# A table of density and lattice parameter a for crystals of space group Pmm2 that contain bismuth

All values in the table are calculated results: the density and lattice parameter a of 6 crystals of space group Pmm2 that contain bismuth, obtained with WC in SIESTA.

```
crystal,density (g/cm³),a (Å)
GaInBiAs,6.4,4.36
Sr2TaBiO6,6.6,3.98
Zn3BiP,6.7,3.85
AlBiO3,7.7,3.02
TaNb3Bi2As2,10.6,3.60
TaNb3Bi4,11.8,3.83
```

GaInBiAs comes out with the largest lattice parameter a in the table, 4.36 Å, while AlBiO3 has the smallest, 3.02 Å. Crystals with a larger lattice parameter a mostly have a lower density. TaNb3Bi4 and AlBiO3 depart from this pattern. The lattice parameter a is larger for TaNb3Bi4 (3.83 Å) than for AlBiO3 (3.02 Å), yet the density of TaNb3Bi4, at 11.8 g/cm³, is higher than the 7.7 g/cm³ found for AlBiO3. Calculations like these do not tell us whether all of these crystals can actually be made, and some of them exist only on paper.